Results for crystals of space group Cmmm that contain nickel: net spin moments per atom

Computed values of the net spin moments per atom are given for 12 crystals of space group Cmmm that contain nickel. We used PBEsol within FLEUR. We list the mean atomic mass for reference. It derives from the formula, not from the calculations.

| crystal | mean atomic mass (u) | net moment per atom (μB) |
|---|---|---|
| CoNi2Pt | 92.85 | 0.843 |
| FeNi2Pt | 92.08 | 1.111 |
| Mn2NiPt | 90.91 | 2.127 |
| Fe3Ni2Pt | 80.00 | 1.601 |
| Mn3Ni2Pt | 79.55 | 2.150 |
| GdCo2Ni3 | 75.20 | 1.778 |
| GdCoNi4 | 75.16 | 1.606 |
| Mn3Zn4Ni | 60.63 | 1.107 |
| Fe4Co3Ni | 57.36 | 2.096 |
| MnFeNi2 | 57.04 | 0.000 |
| Fe14CoNi | 56.22 | 2.170 |
| MgNiF4 | 26.50 | 0.333 |

Fe14CoNi has the largest net spin moment per atom in the table, at 2.170 μB. MnFeNi2 has the smallest, at 0.000 μB. The table gives no clear link between the net spin moment per atom and the mean atomic mass. Consider FeNi2Pt and Mn3Zn4Ni. Their net spin moments per atom are close (1.111 μB and 1.107 μB). Their mean atomic masses are clearly different (92.08 u and 60.63 u).